This table lists the elastic constant C33, longitudinal speed of sound and shear modulus of 10 crystals that contain lead. All values were calculated with PET-OMat-S in UPET.

| crystal | structure | C33 (GPa) | longitudinal speed of sound (km/s) | shear modulus (GPa) |
|---|---|---|---|---|
| Si2PbC3 | P6_3mc | 381.62 | 6.8 | 107.9 |
| Si6SnPb | R3m | 122.19 | 5.2 | 36.6 |
| Ca2PbN2 | I4/mmm | 152.13 | 5.1 | 54.0 |
| MgPbS2 | P4/mmm | 135.75 | 4.4 | 34.5 |
| BePbS2 | P4/mmm | 135.54 | 4.4 | 32.8 |
| Si2Ge3Pb | P3m1 | 97.55 | 4.2 | 28.6 |
| Sc2Pd2Pb | P4/mbm | 139.25 | 4.1 | 36.7 |
| Pb5TeS4 | R-3m | 65.40 | 3.3 | 25.1 |
| SnPb4Se5 | I4/mmm | 107.71 | 3.1 | 22.4 |
| CdPbTeSe | P3m1 | 37.05 | 2.5 | 3.2 |

The elastic constant C33 ranges from 37.05 GPa for CdPbTeSe to 381.62 GPa for Si2PbC3. Across the table, a higher shear modulus tends to go with a higher elastic constant C33. Compare Si6SnPb with MgPbS2. Although Si6SnPb has the higher shear modulus (36.6 GPa, against 34.5 GPa), its elastic constant C33 of 122.19 GPa is lower than the 135.75 GPa of MgPbS2.